### Table of mean nearest-neighbour distance, minimum direct gap, density and lattice parameter c for crystals of space group C2/c that contain sulfur

This table contains calculated mean nearest-neighbour distance, minimum direct gap, density and lattice parameter c for 7 crystals of space group C2/c that contain sulfur. Method: PBEsol. Program: unnamed code.

| crystal | mean nearest-neighbour distance (Å) | minimum direct gap (eV) | density (g/cm³) | c (Å) |
|---|---|---|---|---|
| BaTiS4 | 2.3188 | 1.413 | 3.2 | 5.586 |
| LaNbS4 | 2.4555 | 0.357 | 4.4 | 6.148 |
| NaMgAlS3 | 2.3339 | 2.027 | 2.3 | 6.739 |
| KSbS2 | 2.6246 | 1.466 | 3.3 | 6.859 |
| SbS2 | 2.5192 | 0.583 | 4.4 | 6.639 |
| MgH2SO5 | 1.3850 | 5.654 | 2.6 | 7.532 |
| AlInS2 | 2.4317 | 0.815 | 3.7 | 5.885 |

Of all entries, MgH2SO5 has the largest minimum direct gap, 5.654 eV, and LaNbS4 the smallest minimum direct gap, 0.357 eV. The table shows a tendency for the minimum direct gap to be smaller in crystals whose density is higher. The tendency does not hold in every case. Compare KSbS2 and BaTiS4: the former has the higher density (3.3 g/cm³ against 3.2 g/cm³), but its minimum direct gap is larger (1.466 eV against 1.413 eV).